**A table of gap between filled and empty levels and substitution energy for point defects in crystals that contain tantalum**

The table below lists the gap between filled and empty levels and substitution energy of 8 point defects in crystals that contain tantalum, calculated with PBEsol in Quantum ESPRESSO 7.5.

| crystal | crystal structure | defect | gap between filled and empty levels (eV) | substitution energy (eV) |
|---|---|---|---|---|
| MgTa2O6 | P4_2/mnm | Ir-doped, cell of 36 atoms | 0.039 | 8.449 |
| Ta2O5 | Cmmm | N-doped, cell of 28 atoms | 0.617 | 5.256 |
| TaBO4 | I4_1/amd | Mo-doped, cell of 36 atoms | 0.706 | 4.286 |
| TaSbO5 | Pm | N-doped, cell of 28 atoms | 1.140 | 4.456 |
| LiTaO3 | R3c | Sb-doped, cell of 70 atoms | 3.788 | 5.346 |
| Na2TaO3 | C2/m | Cd-doped, cell of 36 atoms | 0.000 | 3.467 |
| TaAgO3 | R-3c | Mo-doped, cell of 40 atoms | 0.000 | 3.797 |
| TaAlFe2 | Heusler | Mn-doped, cell of 32 atoms | 0.000 | 0.474 |

Among these crystals, Mn-doped TaAlFe2 has the lowest substitution energy (0.474 eV) and Ir-doped MgTa2O6 the highest (8.449 eV). Crystals with a larger gap between filled and empty levels mostly have a higher substitution energy as well. An exception is N-doped TaSbO5: its gap between filled and empty levels is larger than that of Ir-doped MgTa2O6 (1.140 eV against 0.039 eV), yet its substitution energy is lower (4.456 eV against 8.449 eV).